# Summary of calculated volume per atom, electron mean free path at 300 K and basal-plane phonon-limited resistivity at 300 K in crystals of space group P3m1 that contain nitrogen

This table covers 10 crystals of space group P3m1 that contain nitrogen. The volume per atom, electron mean free path at 300 K and basal-plane phonon-limited resistivity at 300 K shown for each were computed with r2SCAN, and the runs were done in the unnamed plane-wave code.

```
crystal     volume per atom (Å³)  electron mean free path at 300 K (nm)  basal-plane phonon-limited resistivity at 300 K (μΩ cm)
AlGa2AsN2                   14.3                                  17.51                                                     32.1
ZrWN                        13.9                                   5.55                                                     27.4
Ti3TaAl2N2                  13.2                                   6.59                                                     19.4
TiTa3N2                     13.1                                   5.63                                                     27.8
Ta3VN2                      12.7                                   4.47                                                     28.1
TaVN                        12.0                                   5.61                                                     19.8
ZrHf2TaN4                   11.4                                   4.63                                                    112.5
Nb2W2CN3                    10.6                                   6.55                                                     13.8
Nb3VCN3                     10.5                                   5.94                                                     24.5
TiTaCN                      10.4                                   8.02                                                     34.9
```

The volume per atom is largest for AlGa2AsN2, with 14.3 Å³, and smallest for TiTaCN, with 10.4 Å³. Sorting the crystals by basal-plane phonon-limited resistivity at 300 K does not put them in any recognizable order of volume per atom. If we split the table, the 3 crystals that contain carbon come to a mean volume per atom of 10.5 Å³, compared with 12.9 Å³ for the remaining ones.